## Crystals of space group C2/m that contain oxygen: mean nearest-neighbour distance and density

The mean nearest-neighbour distance and density given here for 9 crystals of space group C2/m that contain oxygen are calculated values (MACE-MPA-0, MACE 0.3.16). The mean atomic mass is not a calculated result but follows directly from the chemical formula.

```
crystal     mean nearest-neighbour distance (Å)  mean atomic mass (u)  density (g/cm³)
V4Ag2O11                                 1.8108                    35             4.50
Al2Sn2O7                                 1.8246                    37             4.63
GeSn3O8                                  1.9862                    46             6.53
Y2Ta2O9                                  1.9934                    53             6.19
Y6TaNbO14                                2.1124                    47             5.73
TaFePb2O6                                2.1404                    75             9.34
Sr3Pt2O7                                 2.1468                    64             7.54
Sr4RhSbO8                                2.1477                    50             5.65
Cd2Ag3BiO6                               2.1527                    71             7.09
```

Of the crystals in the table, Cd2Ag3BiO6 has the largest mean nearest-neighbour distance (2.1527 Å) and V4Ag2O11 the smallest mean nearest-neighbour distance (1.8108 Å). For most pairs of crystals in the table, the one with the higher mean atomic mass also has the larger mean nearest-neighbour distance. One deviation concerns TaFePb2O6 and Sr4RhSbO8: with 75 u against 50 u, TaFePb2O6 has the higher mean atomic mass, yet its mean nearest-neighbour distance, 2.1404 Å, is smaller than the 2.1477 Å of Sr4RhSbO8.